The formation energy, density, volume per atom and band gap of crystals of space group C2/m that contain nitrogen

Here are 13 crystals of space group C2/m that contain nitrogen, each with its formation energy, density, volume per atom and band gap as calculated by PBE. The calculations were run in the unnamed code.

| crystal | formation energy (eV/atom) | density (g/cm³) | volume per atom (Å³) | band gap (eV) |
|---|---|---|---|---|
| Ni3RuN | 0.175 | 8.937 | 10.82 | 0.0 |
| AlGa2In3N6 | 0.070 | 7.381 | 11.15 | 0.7 |
| AlGa2N3 | -0.349 | 6.199 | 9.31 | 0.7 |
| NbMo3N4 | -0.542 | 8.829 | 10.27 | 0.0 |
| Nb3Cr2N5 | -0.741 | 7.442 | 10.10 | 0.0 |
| Hf2Nb5N7 | -1.180 | 9.813 | 11.11 | 0.0 |
| Sc4Al3InN8 | -1.258 | 4.780 | 10.59 | 1.1 |
| HfNbN2 | -1.351 | 11.055 | 11.24 | 0.0 |
| Sc4InN5 | -1.426 | 5.135 | 11.79 | 0.8 |
| Ti2NbN3 | -1.465 | 6.375 | 10.01 | 0.0 |
| Y2Sc3AlN6 | -1.579 | 4.830 | 12.14 | 0.2 |
| Zr8CN7 | -1.648 | 7.118 | 12.25 | 0.0 |
| ZrTi5N6 | -1.685 | 5.720 | 10.03 | 0.0 |

The highest density belongs to HfNbN2 (11.055 g/cm³), while Sc4Al3InN8 has the lowest (4.780 g/cm³). The density and the band gap are broadly linked in an inverse way, in that crystals with a higher density mostly show a smaller band gap. Compare AlGa2In3N6 and ZrTi5N6: the density is higher for AlGa2In3N6 (7.381 g/cm³, against 5.720 g/cm³), while the band gap is larger (0.7 eV, against 0.0 eV). The crystals Sc4Al3InN8 and Y2Sc3AlN6 have nearly the same density, 4.780 g/cm³ and 4.830 g/cm³, yet their band gap differs clearly: 1.1 eV against 0.2 eV. Of the crystals in the table, 3 contain scandium. Their mean density is 4.915 g/cm³, against 7.887 g/cm³ for the others.